### Crystals of three elements: basal-plane Drude plasma energy, product of resistivity and mean free path and density

We used the unnamed code with PBEsol to calculate the basal-plane Drude plasma energy, product of resistivity and mean free path and density of 12 crystals of three elements. The table shows the values.

```
crystal,basal-plane Drude plasma energy (eV),resistivity × mean free path (×10⁻¹⁶ Ω m²),density (g/cm³)
AlRu3Mo2 (P4/mmm),7.3,6.3,10.3
AlCuPt (P3m1),6.6,8.2,11.4
InCu2Au (P4/mmm),8.5,8.4,12.1
NiCu2Ag (P4mm),5.8,8.7,9.8
In2Cu3Ag (P3m1),8.0,8.7,9.0
AlNiAg (I4mm),7.0,8.8,7.9
HfTa2C3 (I4/mmm),6.7,9.1,14.1
TiAgIr2 (P4/mmm),4.6,10.0,15.3
SrAl2Ga2 (P-3m1),5.2,14.2,4.0
Nb2RuMo (P4/mmm),4.5,14.8,10.0
HfMoSi4 (P4/mmm),5.4,15.5,7.4
BaAlGe (I4_1md),3.3,20.7,4.8
```

Of all entries, BaAlGe has the largest product of resistivity and mean free path (20.7 ×10⁻¹⁶ Ω m²). AlRu3Mo2 has the smallest (6.3 ×10⁻¹⁶ Ω m²). In general, a higher basal-plane Drude plasma energy goes with a smaller product of resistivity and mean free path, with some exceptions. For In2Cu3Ag and AlCuPt the order is not as expected. In2Cu3Ag has a higher basal-plane Drude plasma energy (8.0 eV against 6.6 eV) and a larger product of resistivity and mean free path (8.7 ×10⁻¹⁶ Ω m² against 8.2 ×10⁻¹⁶ Ω m²). InCu2Au and AlRu3Mo2 are also an exception. InCu2Au has the higher basal-plane Drude plasma energy (8.5 eV against 7.3 eV), yet its product of resistivity and mean free path is larger (8.4 ×10⁻¹⁶ Ω m² against 6.3 ×10⁻¹⁶ Ω m²). Averaged over the 4 crystals that contain copper, the product of resistivity and mean free path is 8.5 ×10⁻¹⁶ Ω m². The other crystals average 12.4 ×10⁻¹⁶ Ω m².